Calculated maximum zone-centre phonon frequency without LO shift, density, minimum optical phonon frequency and mean nearest-neighbour distance of crystals of four elements

We begin with a table of 8 crystals of four elements, giving the maximum zone-centre phonon frequency without LO shift, density, minimum optical phonon frequency and mean nearest-neighbour distance of each as calculated with PET-OMAD-S in the program UPET 0.3.1.

| crystal | structure | max. phonon at Γ, no LO shift (cm⁻¹) | density (g/cm³) | min. optical phonon at Γ (cm⁻¹) | mean nearest-neighbour distance (Å) |
|---|---|---|---|---|---|
| BaSrPd4P4 | C2/m | 340.1 | 7.24 | 68.80 | 2.5388 |
| YMg2SbC | P4/mmm | 518.6 | 4.67 | 64.61 | 2.4441 |
| Ga3In3As2P4 | Cm | 348.8 | 4.85 | 51.37 | 2.4165 |
| HfTiSiGe | Cmm2 | 357.6 | 8.29 | -50.22 | 2.6007 |
| ScTaAlAs | Pmmn | 339.4 | 7.25 | -70.58 | 2.5960 |
| LuYGaN3 | Imm2 | 560.4 | 8.45 | -160.73 | 2.2219 |
| Ti2V2CN | C2/m | 794.4 | 5.42 | -253.16 | 1.9974 |
| Sc2InBN4 | R-3m | 688.1 | 5.61 | -508.00 | 2.1299 |

The highest minimum optical phonon frequency in the table belongs to BaSrPd4P4, at 68.80 cm⁻¹, and the lowest to Sc2InBN4, at -508.00 cm⁻¹. Crystals with a higher minimum optical phonon frequency tend, on the whole, to have a lower maximum zone-centre phonon frequency without LO shift. Compare YMg2SbC with ScTaAlAs. The minimum optical phonon frequency of YMg2SbC is higher (64.61 cm⁻¹ against -70.58 cm⁻¹), while its maximum zone-centre phonon frequency without LO shift is higher (518.6 cm⁻¹ against 339.4 cm⁻¹). The 3 crystals that contain nitrogen have a mean minimum optical phonon frequency of -307.30 cm⁻¹, while the others average 12.80 cm⁻¹. In the table, a negative phonon frequency stands for an imaginary one. An imaginary frequency tells us that the structure is not stable in this form.